Calculations with PET-OMat-S in UPET 0.3.1 were carried out for 8 films with (100) faces, and the resulting mean nearest-neighbour distance and surface energy are tabulated below.

| crystal | crystal structure | film | mean nearest-neighbour distance (Å) | surface energy (J/m²) |
|---|---|---|---|---|
| YOF(100) | P4/nmm | 9.5 Å | 2.25 | 1.0 |
| TiGeO4(100) | Imm2 | 5.6 Å | 1.77 | 0.1 |
| La3Pb7(100) | Cmmm | 9.5 Å | 3.30 | 0.5 |
| W4Mo(100) | C2/m | 12.9 Å | 2.65 | 3.4 |
| SrAl4(100) | I4/mmm | 6.6 Å | 2.81 | 0.8 |
| IrO2(100) | rutile | 6.8 Å | 1.97 | 1.8 |
| VO2(100) | P4_2/mnm | 6.9 Å | 1.86 | 1.0 |
| TiCoSi(100) | Pnma | 9.1 Å | 2.34 | 2.6 |

The largest mean nearest-neighbour distance in the table is found for La3Pb7(100) (3.30 Å), the smallest for TiGeO4(100) (1.77 Å). The surface energy and the mean nearest-neighbour distance do not appear to be related in any clear way here.